Below are 21 crystals of space group Cmcm with their transverse speed of sound and Young's modulus. All values were calculated with PET-OMAD-S using UPET.

```
crystal    transverse speed of sound (km/s)  Young's modulus (GPa)
MoO3                                    3.4                  125.9
Pd3Mo2                                  2.8                  244.7
Pt6Si2Ge                                1.9                  158.0
Sc3AlGaN5                               5.7                  375.6
CsAg2I3                                 1.0                   13.3
ScVO4                                   3.7                  117.4
HfPt                                    1.9                  167.8
RbCuS2                                  1.3                   14.3
SrCaZnN2                                3.0                   96.5
TiSi2                                   4.9                  238.4
ScSi                                    4.5                  170.7
ZrSi                                    3.9                  215.5
Li2CrO4                                 2.9                   64.6
YGa                                     2.6                   95.5
AlMoB                                   4.7                  343.3
CaGa                                    2.6                   61.7
Si                                      4.5                  109.7
Hf3AlN                                  2.7                  206.4
SrSi                                    2.8                   69.3
BaPd                                    1.4                   36.6
VInO4                                   3.0                  106.5
```

On the whole, sorting by transverse speed of sound also sorts by Young's modulus, with some departures. Si goes against this: its transverse speed of sound is higher than that of Pd3Mo2 (4.5 km/s against 2.8 km/s), yet its Young's modulus is lower (109.7 GPa against 244.7 GPa). The mean Young's modulus is 308.4 GPa among the 3 crystals that contain aluminium and 117.0 GPa among the rest. Young's modulus ranges from 13.3 GPa for CsAg2I3 to 375.6 GPa for Sc3AlGaN5.